The table lists minimum direct gaps for 9 crystals that contain zinc, calculated with WC in SIESTA 5.4.2. All crystal structures had first been relaxed with HSE06. Unlike the other columns, mean atomic mass is taken from the formula rather than calculated.

| crystal | mean atomic mass (u) | minimum direct gap (eV) |
|---|---|---|
| Mg2Zn2SeS3 (R3m) | 44.32 | 1.88 |
| ZnSnO3 (R3c) | 46.42 | 1.36 |
| ZnAl4As4S (R3m) | 50.51 | 1.50 |
| Cu2ZnSnS4 (I-4) | 54.93 | 0.42 |
| Sc4ZnAs4S (R3m) | 57.70 | 1.27 |
| Zn2Cd2SeS3 (R3m) | 66.34 | 1.20 |
| ZnGa4As4S (R3m) | 67.60 | 0.55 |
| Mg2Zn3TeSe4 (R3m) | 68.82 | 0.59 |
| Zn2Hg2SeS3 (R3m) | 88.39 | 0.27 |

Crystals with a higher mean atomic mass mostly have a smaller minimum direct gap. Against this tendency, the mean atomic mass of Zn2Cd2SeS3 exceeds that of Cu2ZnSnS4 (66.34 u against 54.93 u), while its minimum direct gap is larger: 1.20 eV against 0.42 eV. Of all entries, Mg2Zn2SeS3 has the largest minimum direct gap (1.88 eV) and Zn2Hg2SeS3 the smallest (0.27 eV).